**Lattice parameter a, elastic constant C11 and Poisson's ratio for crystals of space group P3m1 that contain sulfur**

The table lists the lattice parameter a, elastic constant C11 and Poisson's ratio of 7 crystals of space group P3m1 that contain sulfur, calculated with PBE+D3(BJ) in VASP 6.6.1.

| crystal | a (Å) | C11 (GPa) | Poisson's ratio |
|---|---|---|---|
| ZrPtS4 | 3.588 | 157.70 | 0.255 |
| Al4SeS3 | 3.589 | 106.96 | 0.250 |
| Al4Te2SeS | 3.860 | 83.75 | 0.250 |
| TaWSe3S | 3.319 | 185.13 | 0.241 |
| Ga4TeSeS2 | 3.768 | 92.56 | 0.234 |
| ZrHfSe3S | 3.701 | 120.86 | 0.209 |
| W2Mo2SeS7 | 3.166 | 236.63 | 0.202 |

- Al4Te2SeS has the largest lattice parameter a in the table (3.860 Å), W2Mo2SeS7 the smallest lattice parameter a (3.166 Å).
- The lattice parameter a mostly falls as the elastic constant C11 rises, being smaller in crystals whose elastic constant C11 is higher.
- ZrHfSe3S and Al4SeS3 run against the tendency. ZrHfSe3S has the higher elastic constant C11, 120.86 GPa against 106.96 GPa, yet the larger lattice parameter a, 3.701 Å against 3.589 Å.